**Films with (11-20) faces: work function, mean nearest-neighbour distance and density of states near the Fermi level**

The table lists work function, mean nearest-neighbour distance and density of states near the Fermi level for 12 films with (11-20) faces, calculated at the PBE level with GPAW.

```
crystal          crystal structure                    film  work function (eV)  mean nearest-neighbour distance (Å)  DOS within 0.2 eV of the Fermi level (states/eV per atom)
SrCaSi4(11-20)                   –  8 Å, Sr at the surface                 3.3                                2.651                                                       0.37
Nb2C(11-20)              CdI2 type                  12.5 Å                 3.4                                2.145                                                       0.57
Ti2NbCu3(11-20)                  –  8 Å, Nb at the surface                 3.7                                2.527                                                       1.08
Be(11-20)                      hcp                   6.8 Å                 4.0                                2.155                                                       0.12
ZrTiGe2(11-20)               P-6m2                   5.9 Å                 4.0                                2.573                                                       0.70
Al(11-20)                      hcp                  15.8 Å                 4.1                                2.798                                                       0.44
CoAuAs2(11-20)               P-3m1                   3.8 Å                 4.5                                2.386                                                       0.53
Ta2V3B10(11-20)                  –  8 Å, Ta at the surface                 4.6                                1.897                                                       0.26
InAgAu3(11-20)                P3m1                   6.9 Å                 4.6                                2.784                                                       0.41
Al3NiPt(11-20)                P3m1                   8.3 Å                 4.7                                2.472                                                       0.35
NiAs(11-20)              NiAs type                  11.0 Å                 4.9                                2.381                                                       0.63
CuSi2P3(11-20)                P3m1                   5.6 Å                 5.1                                2.239                                                       0.46
```

Density of states near the Fermi level and mean nearest-neighbour distance show no clear relation in this table. The density of states near the Fermi level is highest for Ti2NbCu3(11-20), at 1.08 states/eV per atom, and lowest for Be(11-20), at 0.12 states/eV per atom.